Using PBEsol in VASP 6.6.1, volume per atom and bulk modulus were calculated for 8 crystals that contain selenium, and the table gives the results.

```
crystal	volume per atom (Å³)	bulk modulus (GPa)
Na2ZnSnSe3S (Cm)	24.80	34
GeSnTeSe (Pmm2)	27.50	43
Cd5Te4Se (I-4m2)	32.96	43
Mg3Zn2CdSe3S3 (P31m)	23.40	59
Zn2CdSe3 (I-4m2)	24.28	60
ZnCd2SeS2 (P3m1)	23.97	62
Mg2Zn3Se2S3 (R3m)	21.80	63
Zn2SeS (P4/mmm)	17.14	90
```

The bulk modulus is highest for Zn2SeS (90 GPa) and lowest for Na2ZnSnSe3S (34 GPa). In most cases, the bulk modulus is lower where the volume per atom is larger. Against the trend, the bulk modulus of Cd5Te4Se (43 GPa) is higher than that of Na2ZnSnSe3S (34 GPa), even though the volume per atom of Cd5Te4Se is larger, 32.96 Å³ against 24.80 Å³.

Calculations of this kind do not show whether all of these crystals can be made, and some of them exist only on paper.